# Computed mean nearest-neighbour distance and elastic constant C11 of selected crystals that contain aluminium

The following entries cover 16 crystals that contain aluminium. Their mean nearest-neighbour distance and elastic constant C11 are calculated values, obtained with revPBE in SIESTA. Unlike the other columns, the mean atomic mass comes from the formula rather than from the calculations.

```
crystal            mean nearest-neighbour distance (Å)  mean atomic mass (u)  C11 (GPa)
AlMoN2 (P-3m1)                                    2.08                    38        539
AlRu (CsCl type)                                  2.61                    64        305
Al2Ir (P4/mmm)                                    2.57                    82        284
Al2Ru (P4/mmm)                                    2.56                    52        240
Al2Rh (P4/mmm)                                    2.57                    52        238
Al2Pt (P4/mmm)                                    2.60                    83        217
ScAlAg2O4 (P-3m1)                                 2.07                    44        206
Al2PN (P-4m2)                                     2.09                    25        197
AlNi (CsCl type)                                  2.52                    43        193
YAlN2 (P3m1)                                      2.00                    36        191
Al2NiCu (P4/mmm)                                  2.53                    44        176
Al3P2N (P3m1)                                     2.16                    26        153
Al3As2P (P3m1)                                    2.45                    44        134
AlAs (wurtzite)                                   2.50                    51        121
AlSb (wurtzite)                                   2.72                    74         90
LaMgAlAu (F-43m)                                  3.13                    97         74
```

Of the crystals listed, AlMoN2 has the highest elastic constant C11, at 539 GPa, and LaMgAlAu the lowest, at 74 GPa. Within this set, knowing the elastic constant C11 of a crystal says little about its mean nearest-neighbour distance. AlNi and YAlN2 have almost the same elastic constant C11 (193 GPa and 191 GPa), but their mean nearest-neighbour distances differ clearly: 2.52 Å against 2.00 Å.